## Table of electron affinity, ionisation energy and surface energy for films that contain aluminium

Below are 9 films that contain aluminium with their electron affinity, ionisation energy and surface energy. All values were calculated with r2SCAN+D4 using the unnamed code.

| crystal | crystal structure | film | electron affinity (eV) | ionisation energy (eV) | surface energy (J/m²) |
|---|---|---|---|---|---|
| Al2BN3(100) | Cmc2_1 | 8.9 Å | 1.78 | 4.994 | 3.1 |
| Ga3AlN4(010) | C2/m | 7.5 Å | 4.73 | 4.780 | 2.8 |
| AlN(11-20) | wurtzite | 9.4 Å | 2.40 | 6.006 | 2.7 |
| Li3Al2GaO6(010) | C2/m | 4.3 Å | 2.57 | 5.644 | 2.5 |
| InAlN2(11-20) | R-3m | 9.2 Å | 4.51 | 4.606 | 2.3 |
| LaAlO3(11-20) | R-3c | 10.7 Å | 2.18 | 6.447 | 1.7 |
| Sr3Al2O6(101) | I4/mmm | 7.4 Å | 1.78 | 4.751 | 1.2 |
| AlP(10-10) | wurtzite | 13.4 Å | 3.82 | 5.901 | 1.0 |
| AlGaIn2P4(010) | Cm | 10.0 Å | 4.21 | 5.584 | 0.9 |

The highest surface energy in the table belongs to Al2BN3(100) (3.1 J/m²), the lowest to AlGaIn2P4(010) (0.9 J/m²). In this table, surface energy and ionisation energy show no clear relation.